## Calculated net spin moments per atom of crystals that contain iron

For 19 crystals that contain iron I have computed the net spin moments per atom with LDA, using SIESTA. The results are collected in the table below. Before these calculations, I relaxed the structures with a different method, PBE. Unlike the other columns, the mean atomic mass requires no calculation of the kind described here, since it is fixed by the formula.

```
crystal,structure,mean atomic mass (u),net moment per atom (μB)
Fe7Pd,Cmmm,62.2,2.15
Fe3Co2Ni,P4/mmm,57.3,2.02
FeCo2Ni,C2/m,58.1,1.60
FeCoNi2,Cmmm,58.0,1.40
FeCoPd2,Cmmm,81.9,1.39
FeCoPt2,Pmmm,126.2,1.38
FeTe,NiAs type,91.7,1.01
FePt3,C2/m,160.3,0.95
FeCoB,Fmmm,41.9,0.92
FeSiO3,C2/c,26.4,0.80
FeNi3Pt4,P-4m2,126.5,0.72
Al3FeCo4,P4/mmm,46.6,0.66
MnGa2FeF10,C2/m,31.4,0.64
HfFeNi,P-4m2,97.7,0.47
TiFe2Mo,P4/mmm,63.9,0.43
FePt3B2,Fmm2,110.5,0.42
FeNi3B2,Fmm2,42.3,0.32
Sc3FeBC3,Cm,29.7,0.12
FeAuSO,Cmme,75.2,0.00
```

Of the crystals in the table, Fe7Pd has the largest net spin moment per atom, 2.15 μB, and FeAuSO the smallest, 0.00 μB. I can see no clear relation between net spin moment per atom and mean atomic mass in this table. The net spin moment per atom hardly distinguishes FeCoNi2 from FeCoPt2, being 1.40 μB and 1.38 μB respectively. Their mean atomic mass does: 58.0 u for FeCoNi2, 126.2 u for FeCoPt2.